The table below gives the mean nearest-neighbour distance and work function of 13 films with (001) faces. All values were obtained from PBEsol calculations carried out in GPAW 26.7.0.

| crystal | crystal structure | film | mean nearest-neighbour distance (Å) | work function (eV) |
|---|---|---|---|---|
| CsO2(001) | I4/mmm | 17.9 Å | 1.85 | 4.2 |
| ZrHfS2O2(001) | – | 7 Å, S at the surface | 2.17 | 4.3 |
| CoSi(001) | P2_13 | 11.0 Å | 2.30 | 4.6 |
| Ni3Pd2(001) | Immm | 6.6 Å | 2.45 | 4.7 |
| Rh3Te4(001) | C2/m | 5.9 Å | 2.58 | 4.8 |
| Mo(001) | bcc | 6.3 Å | 2.59 | 3.9 |
| Pt2W5Si5Ge3(001) | – | 12 Å, Pt at the surface | 2.60 | 5.1 |
| MoGe2(001) | I4/mmm | 4.1 Å | 2.61 | 4.5 |
| Rh(001) | fcc | 9.4 Å | 2.63 | 5.2 |
| Ta2V(001) | Fmmm | 19.9 Å | 2.63 | 4.9 |
| TaWMo(001) | – | 14 Å, Mo at the surface | 2.70 | 4.6 |
| Nb(001) | bcc | 4.9 Å | 2.71 | 3.7 |
| LuYAs2(001) | – | 12 Å, Lu at the surface | 2.81 | 4.2 |

Of the crystals considered, LuYAs2(001) has the largest mean nearest-neighbour distance, at 2.81 Å, whereas CsO2(001), at 1.85 Å, has the smallest. The data show no consistent trend linking the mean nearest-neighbour distance to the work function.